## Computed minimum direct gap and electron affinity of selected films with (11-20) faces

For 7 films with (11-20) faces, the minimum direct gap and electron affinity given here were calculated with PW91, using SIESTA 5.4.2.

| crystal | crystal structure | film | minimum direct gap (eV) | electron affinity (eV) |
|---|---|---|---|---|
| MgSe(11-20) | wurtzite | 6.3 Å | 2.818 | 3.218 |
| MgTe(11-20) | wurtzite | 20.5 Å | 2.548 | 3.304 |
| Si(11-20) | P6_3/mmc | 5.7 Å, H-capped | 2.524 | 3.073 |
| MgZnO2(11-20) | P3m1 | 4.9 Å | 2.252 | 3.360 |
| Cd2SeS(11-20) | R-3m | 4.0 Å | 1.183 | 4.095 |
| In2PN(11-20) | P3m1 | 7.8 Å | 0.746 | 4.552 |
| SiPbC2(11-20) | P3m1 | 5.1 Å | 0.424 | 4.169 |

Taken as a whole, the table shows a tendency for the electron affinity to be smaller in crystals whose minimum direct gap is larger. Not every pair follows the pattern. For MgSe(11-20) and Si(11-20), the minimum direct gaps are 2.818 eV and 2.524 eV, so MgSe(11-20) has the larger minimum direct gap, yet the electron affinities are 3.218 eV and 3.073 eV, and the electron affinity of MgSe(11-20) is the larger one. At 4.552 eV, the electron affinity of In2PN(11-20) is the largest listed here. The smallest value, 3.073 eV, is that of Si(11-20). Averaged over the 3 crystals that contain magnesium, the electron affinity is 3.294 eV, compared with 3.972 eV for the rest.